Calculated values of mean nearest-neighbour distance and density for 8 crystals of space group I4_1/amd are collected in the table. The calculations used PET-OMAD-S in UPET 0.3.1. Unlike the other columns, the mean atomic mass comes from the formula, not from the calculations.

```
crystal,mean nearest-neighbour distance (Å),mean atomic mass (u),density (g/cm³)
Pb,3.195,207.20,10.97
Bi2Se,2.924,165.64,8.81
Sb,3.091,121.76,7.17
HfZnN2,2.182,67.97,10.22
TaInO4,2.002,59.96,8.15
BiVO4,1.825,53.99,6.31
ZrO2,2.062,41.07,4.82
YPO4,1.676,30.65,4.28
```

- On the whole, the crystals with a higher mean atomic mass are also those with a larger mean nearest-neighbour distance, with some exceptions.
- Against the trend, the mean nearest-neighbour distance of Bi2Se (2.924 Å) is smaller than that of Sb (3.091 Å), even though the mean atomic mass of Bi2Se is higher, 165.64 u against 121.76 u.
- At the top of the range, Pb reaches a mean nearest-neighbour distance of 3.195 Å. At the bottom stands YPO4 with 1.676 Å.